**Films with (11-20) faces that contain selenium, ionisation energy and minimum direct gap**

Data: ionisation energy and minimum direct gap of 10 films with (11-20) faces that contain selenium, each value calculated in GPAW 26.7.0 with HSE06@PBE. The structures used here are those relaxed with PBEsol.

| crystal | crystal structure | film | ionisation energy (eV) | minimum direct gap (eV) |
|---|---|---|---|---|
| Y3Al3Se2O7(11-20) | – | 8 Å, Se at the surface | 7.620 | 3.8 |
| MgSe(11-20) | wurtzite | 6.3 Å | 6.773 | 3.8 |
| MgZn3Se2S2(11-20) | P3m1 | 5.9 Å | 6.685 | 3.6 |
| MgPbSeS(11-20) | R3m | 4.0 Å | 5.863 | 3.5 |
| MgCdSe2(11-20) | P3m1 | 4.3 Å | 6.702 | 3.4 |
| ZnSe(11-20) | wurtzite | 6.0 Å | 6.581 | 3.3 |
| Cd2SeS(11-20) | R3m | 8.4 Å | 6.432 | 2.4 |
| YHSe(11-20) | P-6m2 | 5.7 Å | 4.810 | 2.0 |
| SnPbSe2(11-20) | R-3m | 8.5 Å | 4.794 | 1.3 |
| Sn2TeSe(11-20) | R-3m | 8.7 Å | 4.643 | 1.0 |

Crystals with a larger minimum direct gap mostly have a higher ionisation energy as well. MgPbSeS(11-20) and ZnSe(11-20) run against this tendency. MgPbSeS(11-20) has the larger minimum direct gap, 3.5 eV against 3.3 eV, but its ionisation energy, 5.863 eV, is lower than the 6.581 eV of ZnSe(11-20). In the table, Y3Al3Se2O7(11-20) has the highest ionisation energy, at 7.620 eV, and Sn2TeSe(11-20) has the lowest ionisation energy, at 4.643 eV.